Calculations with PET-OMat-S in UPET 0.3.1 supplied the density, elastic constant C33 and elastic constant C12 for the 15 crystals that contain zinc listed here.

| crystal | density (g/cm³) | C33 (GPa) | C12 (GPa) |
|---|---|---|---|
| Zn3Cd2TeS4 (R3m) | 4.653 | 109 | 40 |
| Zn2CdTeS2 (P3m1) | 4.802 | 103 | 35 |
| Zn2AlCu3 (P4/mmm) | 7.412 | 134 | 114 |
| ZnPb2TeSe2 (P-3m1) | 7.631 | 82 | 58 |
| ZnCN2 (R-3m) | 3.967 | 359 | 54 |
| CaZn3Cd2O6 (P3m1) | 5.208 | 167 | 75 |
| La2Zn6Sn3 (P-62m) | 6.902 | 90 | 45 |
| ZnAlGa (R-3m) | 4.859 | 84 | 50 |
| Ti4ZnGeC2 (P-6m2) | 5.369 | 234 | 88 |
| ZnSnTe2 (R-3m) | 6.503 | 71 | 36 |
| Zn3PtTeSe3 (P4/mmm) | 7.797 | 153 | 47 |
| ZnPt6Sn (P4/mmm) | 17.660 | 240 | 140 |
| ZnPb2Te2Se (I4/mmm) | 7.060 | 52 | 27 |
| Li2NbZnO4 (P-6m2) | 4.257 | 176 | 128 |
| Mg2Zn4SeS5 (P3m1) | 3.498 | 116 | 44 |

No consistent connection between density and elastic constant C12 can be read from these values. Separating out the 3 crystals that contain tin gives an average density of 10.355 g/cm³ for this group and 5.543 g/cm³ for all others. The spread in density is bounded by Mg2Zn4SeS5, at 3.498 g/cm³, and ZnPt6Sn, at 17.660 g/cm³.